The table below lists 9 crystals that contain magnesium with their maximum zone-centre phonon frequency without LO shift and minimum optical phonon frequency, all calculated with PBE+D3 in SIESTA.

```
crystal	max. phonon at Γ, no LO shift (cm⁻¹)	min. optical phonon at Γ (cm⁻¹)
KMgBi (P4/nmm)	260.05	52.76
MgZnHgTe3 (P3m1)	269.14	21.34
Mg5ZnSe6 (P4/mmm)	269.52	-33.65
MgHgS2 (R3m)	342.59	49.49
Mg2PI (R3m)	401.37	52.25
MgF2 (rutile)	490.45	79.94
MgSnN2 (R3m)	638.55	106.73
MgGeN2 (R3m)	784.54	133.77
KMgH3 (cubic perovskite)	1179.82	174.93
```

Of all the crystals listed, KMgH3 has the highest maximum zone-centre phonon frequency without LO shift at 1179.82 cm⁻¹, while KMgBi has the lowest at 260.05 cm⁻¹. On the whole, the maximum zone-centre phonon frequency without LO shift goes up with the minimum optical phonon frequency: where the minimum optical phonon frequency is higher, the maximum zone-centre phonon frequency without LO shift is mostly higher too. The trend does not hold for KMgBi and Mg5ZnSe6. The minimum optical phonon frequency is 52.76 cm⁻¹ for KMgBi and -33.65 cm⁻¹ for Mg5ZnSe6, while the maximum zone-centre phonon frequency without LO shift is 260.05 cm⁻¹ for KMgBi, which is lower than the 269.52 cm⁻¹ of Mg5ZnSe6.

In the phonon table, negative frequencies stand for imaginary ones, which means the structure is not stable in this form.